# Results for crystals that contain nickel: formation energy, maximum zone-centre phonon frequency without LO shift, bulk modulus and density of states near the Fermi level

This table collects 9 crystals that contain nickel. Their formation energy, maximum zone-centre phonon frequency without LO shift, bulk modulus and density of states near the Fermi level were calculated with the unnamed plane-wave code at the PBEsol level.

| crystal | formation energy (eV/atom) | max. phonon at Γ, no LO shift (cm⁻¹) | bulk modulus (GPa) | DOS within 0.2 eV of the Fermi level (states/eV per atom) |
|---|---|---|---|---|
| Al2Ni3Cu3 (P-4m2) | −0.35 | 330 | 178.4 | 0.3 |
| In4NiAu (P4/mmm) | −0.20 | 189 | 84.9 | 0.4 |
| AlNi4Ge3 (Im-3m) | −0.26 | 290 | 158.8 | 0.4 |
| ThNi2H2 (P6/mmm) | −0.45 | 1071 | 148.7 | 0.5 |
| Ni3Sn2P2 (R-3m) | −0.31 | 402 | 117.5 | 0.6 |
| Ni2Ir2SiGe (P4mm) | −0.35 | 437 | 248.4 | 0.9 |
| NiCu2Ru (I4/mmm) | 0.29 | 273 | 214.1 | 1.2 |
| VCrNi8 (P4/m) | −0.11 | 285 | 245.6 | 1.3 |
| NiPt3 (Cu3Au type) | −0.06 | 213 | 271.2 | 1.6 |

There is a general trend in the table for the bulk modulus to be higher where the density of states near the Fermi level is higher. An example that goes the other way: the density of states near the Fermi level of Ni3Sn2P2 (0.6 states/eV per atom) is higher than that of Al2Ni3Cu3 (0.3 states/eV per atom), and still Ni3Sn2P2 has a lower bulk modulus, 117.5 GPa compared with 178.4 GPa. Of all entries, Al2Ni3Cu3 has the lowest density of states near the Fermi level and NiPt3 the highest, at 0.3 states/eV per atom and 1.6 states/eV per atom respectively.